Below are maximum zone-centre phonon frequency without LO shift, minimum optical phonon frequency and density for 15 crystals of space group I4mm. The values come from SevenNet-0 calculations run in SevenNet 0.13.0.

| crystal | max. phonon at Γ, no LO shift (cm⁻¹) | min. optical phonon at Γ (cm⁻¹) | density (g/cm³) |
|---|---|---|---|
| LaMgScO4 | 770.87 | -223.0 | 5.11 |
| CaTiCuO4 | 747.48 | -262.8 | 4.59 |
| BaAl2Pb3Bi2O12 | 700.90 | -134.1 | 8.52 |
| InBiSO2 | 517.36 | -109.8 | 7.73 |
| BaSrIrO4 | 509.13 | 70.6 | 7.55 |
| InBiSeO2 | 484.39 | -54.1 | 8.21 |
| Nb3RuCN2 | 475.28 | -60.2 | 8.24 |
| InBiTeO2 | 432.45 | -40.4 | 8.20 |
| EuFe2AsP | 376.69 | 76.2 | 7.57 |
| Hg2IF | 373.88 | -31.6 | 7.20 |
| Sr2ScS3F | 325.71 | -51.0 | 3.23 |
| LaAl3Au | 317.11 | 61.8 | 6.57 |
| KCo2SbAs | 267.32 | 78.0 | 5.42 |
| BaLaMn2Sb4 | 155.42 | -36.6 | 6.29 |
| BaIn2AuGe | 132.15 | 32.2 | 7.82 |

8.52 g/cm³ for BaAl2Pb3Bi2O12 is the highest density listed. The lowest is 3.23 g/cm³, for Sr2ScS3F. In this table, maximum zone-centre phonon frequency without LO shift and density show no clear relation.

Phonon frequencies below zero in the table are imaginary ones. Their presence means that this form of the structure is not stable. Such calculations leave open whether all of these crystals can be made. Some of them exist only on paper.